Crystals of space group P3m1 compared by volume per atom and density

For 6 crystals of space group P3m1, the volume per atom and density were calculated with PBEsol+D3(BJ)+ATM in GPAW 26.7.0. The results are listed in the table below. The mean atomic mass follows from the formula of each crystal and therefore does not depend on the calculations.

```
crystal	volume per atom (Å³)	density (g/cm³)	mean atomic mass (u)
BiTeBr	31.9	7.2	139
PtTeSe	20.9	10.6	134
TaSeS	18.6	8.7	97
TiTeSe	21.4	6.6	85
Cd2SeS	25.6	5.5	84
SnSeS	22.6	5.6	77
```

PtTeSe has the highest density in the table (10.6 g/cm³). The lowest density is found for Cd2SeS (5.5 g/cm³). As a rule, a higher mean atomic mass goes with a higher density, though not in every case. The tendency does not hold for BiTeBr and PtTeSe. The mean atomic mass of BiTeBr, 139 u, is higher than that of PtTeSe, 134 u, but its density, 7.2 g/cm³, is lower than the 10.6 g/cm³ of PtTeSe. The lower density of BiTeBr despite its heavier atoms follows from its volume per atom of 31.9 Å³, against 20.9 Å³ for PtTeSe. Density equals mean atomic mass divided by volume per atom, and here the volume ratio exceeds the mass ratio.